Crystals of space group I-4m2 that contain germanium: calculated elastic constant C44 and density

The elastic constant C44 and density given here for 7 crystals of space group I-4m2 that contain germanium were obtained by calculation, with PBEsol as the method and the unnamed code as the code.

```
crystal	C44 (GPa)	density (g/cm³)
SrCuAgGe2	42.85	6.9
ZrTi2WGe4	7.03	7.9
ZrHfGe2O8	88.09	6.4
BaMgAgGe2	50.04	6.0
LaTaSiGeO8	65.57	6.3
SiGeSn2O8	71.51	5.8
LaCuAuGe2	35.65	9.5
```

For most pairs of crystals in the table, the one whose elastic constant C44 is higher has the lower density. The comparison between ZrHfGe2O8 and BaMgAgGe2 departs from this pattern, since ZrHfGe2O8 has the higher elastic constant C44, 88.09 GPa against 50.04 GPa, while its density is higher, 6.4 g/cm³ against 6.0 g/cm³. The 3 crystals that contain oxygen have a mean density of 6.2 g/cm³, while the remaining crystals average 7.6 g/cm³. The highest density in this set belongs to LaCuAuGe2 (9.5 g/cm³), and the lowest density belongs to SiGeSn2O8 (5.8 g/cm³).